## Calculated minimum direct gaps: crystals that contain hydrogen

In the unnamed code, we ran HSE06+D3(BJ) calculations on 19 crystals that contain hydrogen. The table holds the resulting minimum direct gaps. The crystal structures were relaxed beforehand with r2SCAN+D3(BJ), a different method from the one used for these calculations. The mean atomic mass follows from the formula of each crystal, so it is not a calculated result.

```
crystal	structure	minimum direct gap (eV)	mean atomic mass (u)
H5C9SClO	P-1	2.014	11.6
ZnH6C2	P2_1/c	5.701	10.6
H2C9S2N2Cl2	P-1	1.994	16.1
H8C16O3	P2_12_12_1	3.768	9.2
H7C14N2F	P-1	0.453	9.3
H8C13S	P2/c	3.263	8.9
H7C14BrN2	P-1	0.320	11.8
H4C9N2O	C2/m	2.816	9.8
H5SeC9ClO	P-1	1.842	14.3
Te3H8C16	P2_12_12_1	2.785	21.6
SnH20Se2C8Cl4	P2_1/c	3.715	15.3
TeH5C9ClO	P-1	1.492	17.2
H7C14IN2	P-1	0.328	13.8
CdH6C2	P2_1/c	4.889	15.8
CaH6C2	P2_1/c	4.565	7.8
H8C13O	P2/c	3.348	8.2
H2C9S2Br2N2	P-1	2.068	21.3
H7C14N2Cl	P-1	0.330	9.9
H8Se3C16	P2_12_12_1	3.502	16.2
```

Of all crystals in the table, ZnH6C2 has the largest minimum direct gap (5.701 eV), and H7C14BrN2 has the smallest minimum direct gap (0.320 eV). In this table, the minimum direct gap and the mean atomic mass show no clear relation. Among the crystals in the table, 7 contain nitrogen. Their mean minimum direct gap is 1.187 eV, compared with 3.407 eV for all others.